## Distance to the site's neighbours and change in volume per atom, computed for point defects in crystals that contain tellurium

The table lists distance to the site's neighbours and change in volume per atom for 9 point defects in crystals that contain tellurium. All values were calculated at the PET-MAD-S 1.6+D3(BJ) level with UPET.

\begin{tabular}{lrrrr}
\hline
crystal & crystal structure & defect & mean distance to neighbours (Å) & change in volume (\%) \\
\hline
BiSb3Te6 & R3m & As-doped, cell of 30 atoms & 2.746 & -1.820 \\
CdHg2Te3 & Imm2 & Ga-doped, cell of 30 atoms & 2.661 & -0.762 \\
InSiTe3 & P-31m & Sn-doped, cell of 30 atoms & 3.051 & 0.128 \\
SbTe & P-3m1 & 16.7\% Bi & 2.968 & 1.286 \\
BiSbTe2Se & R3m & 14.3\% As & 2.962 & -0.467 \\
VAg3Te4 & P-43m & Se-doped, cell of 32 atoms & 2.534 & -0.837 \\
Hg4Te3Se & P-43m & 8.33\% Sb & 2.712 & -0.184 \\
WMoTeS3 & P3m1 & I-doped, cell of 24 atoms & 2.730 & -0.017 \\
WTeS & C2/m & 12.5\% In & 2.491 & 3.811 \\
\hline
\end{tabular}

Change in volume per atom and distance to the site's neighbours show no clear relation in this table. Crystals that contain antimony (3 entries) have a mean distance to the site's neighbours of 2.892 Å, the others one of 2.696 Å.